Results for crystals that contain arsenic: longitudinal speed of sound and Debye temperature

The table lists longitudinal speed of sound and Debye temperature for 7 crystals that contain arsenic, calculated with RPBE in VASP 6.6.1.

```
crystal             longitudinal speed of sound (km/s)  elastic Debye temperature (K)
Al3As2P (I-4m2)                                    6.3                         424.52
Ga3BAs4 (P-43m)                                    5.1                         366.64
GaAs (zinc blende)                                 4.5                         313.78
NbAs (I4_1md)                                      5.9                         417.31
Ga3AlAs4 (P-43m)                                   4.9                         333.32
Al4AsP3 (P-43m)                                    7.2                         490.92
RuAs2 (Pnnm)                                       5.9                         454.62
```

The longitudinal speed of sound is highest for Al4AsP3 and lowest for GaAs, at 7.2 km/s and 4.5 km/s. The longitudinal speed of sound and the Debye temperature tend to rise together, with some exceptions. Not every pair follows this. For Al3As2P the longitudinal speed of sound is 6.3 km/s, for RuAs2 it is 5.9 km/s, yet the Debye temperature of Al3As2P, at 424.52 K, is lower than the 454.62 K of RuAs2. Crystals that contain gallium, 3 in all, show a mean longitudinal speed of sound of 4.8 km/s. For the others the mean is 6.3 km/s.